### Maximum shift of a host atom and defect formation energy computed for point defects in crystals that contain bismuth

The maximum shift of a host atom and defect formation energy of 10 point defects in crystals that contain bismuth are given in the table. All of them were obtained from calculations with PBE in the unnamed code.

```json
[
  {"crystal": "Na6BiSb", "crystal structure": "P-6m2", "defect": "Li interstitial, cell of 25 atoms", "max. shift of a host atom (Å)": 3.0, "defect formation energy (eV)": 0.30},
  {"crystal": "Ba2TaBiO6", "crystal structure": "Pmm2", "defect": "H interstitial, cell of 31 atoms", "max. shift of a host atom (Å)": 0.7, "defect formation energy (eV)": 1.45},
  {"crystal": "Bi2Sb2Te5Se", "crystal structure": "Cm", "defect": "Sb vacancy (site 2 of 2), cell of 29 atoms", "max. shift of a host atom (Å)": 0.6, "defect formation energy (eV)": 1.66},
  {"crystal": "BiSI", "crystal structure": "Pnma", "defect": "S vacancy, cell of 23 atoms", "max. shift of a host atom (Å)": 0.5, "defect formation energy (eV)": 1.27},
  {"crystal": "AgBiP2Se6", "crystal structure": "–", "defect": "P-on-Se antisite (3-fold site), sheet, cell of 30 atoms", "max. shift of a host atom (Å)": 0.5, "defect formation energy (eV)": 1.12},
  {"crystal": "BiSbTe3", "crystal structure": "–", "defect": "Te vacancy (next to 3 Bi and 3 Sb), sheet, cell of 34 atoms", "max. shift of a host atom (Å)": 0.4, "defect formation energy (eV)": 1.57},
  {"crystal": "Bi3SbTe6", "crystal structure": "–", "defect": "Te-on-Bi antisite (site 2 of 3), sheet, cell of 20 atoms", "max. shift of a host atom (Å)": 0.3, "defect formation energy (eV)": 1.28},
  {"crystal": "CuBi", "crystal structure": "NiAs type", "defect": "Bi-on-Cu antisite, cell of 32 atoms", "max. shift of a host atom (Å)": 0.3, "defect formation energy (eV)": 1.46},
  {"crystal": "HfPtBi", "crystal structure": "I4mm", "defect": "Hf-on-Bi antisite, cell of 27 atoms", "max. shift of a host atom (Å)": 0.2, "defect formation energy (eV)": -0.38},
  {"crystal": "YMgBiSb", "crystal structure": "P4/nmm", "defect": "Y vacancy, cell of 31 atoms", "max. shift of a host atom (Å)": 0.2, "defect formation energy (eV)": 1.22}
]
```

Knowing the defect formation energy of a crystal here tells you little about its maximum shift of a host atom.

The defect energies are for neutral defects, with atoms exchanged against the pure elements.